**Table of ionisation energy and electron affinity for sheets that contain hafnium**

We calculate the ionisation energy and electron affinity of 17 sheets that contain hafnium. We use PBE and run the calculations in GPAW. The table below shows the results. All structures are first relaxed with PBEsol. Only then do we compute the values.

\begin{tabular}{lrr}
\hline
crystal & ionisation energy (eV) & electron affinity (eV) \\
\hline
HfSn3S8 & 6.76 & 5.8 \\
HfSn3Se8 & 5.96 & 5.6 \\
ZrHf2TiS8 & 6.15 & 5.6 \\
Hf2SnS6 & 6.49 & 5.5 \\
ZrHfSnSe6 & 5.97 & 5.4 \\
Zr2HfS6 & 6.33 & 5.3 \\
HfW2Se3S3 & 5.62 & 5.3 \\
ZrHfS4 & 6.35 & 5.3 \\
Zr2Hf2Se3S5 & 5.88 & 5.2 \\
ZrHf2Se2S4 & 5.87 & 5.1 \\
Hf2Se3S & 5.52 & 5.1 \\
HfSe3 & 5.15 & 4.9 \\
Zr3HfS12 & 5.94 & 4.9 \\
ZrHf3S12 & 5.92 & 4.9 \\
HfS3 & 5.88 & 4.8 \\
Hf2SnO6 & 8.17 & 4.7 \\
ZrHfO4 & 7.82 & 3.3 \\
\hline
\end{tabular}

We find no clear link between the ionisation energy and the electron affinity in these crystals. At the top of the electron affinity scale stands HfSn3S8, with 5.8 eV. At the bottom stands ZrHfO4, with 3.3 eV.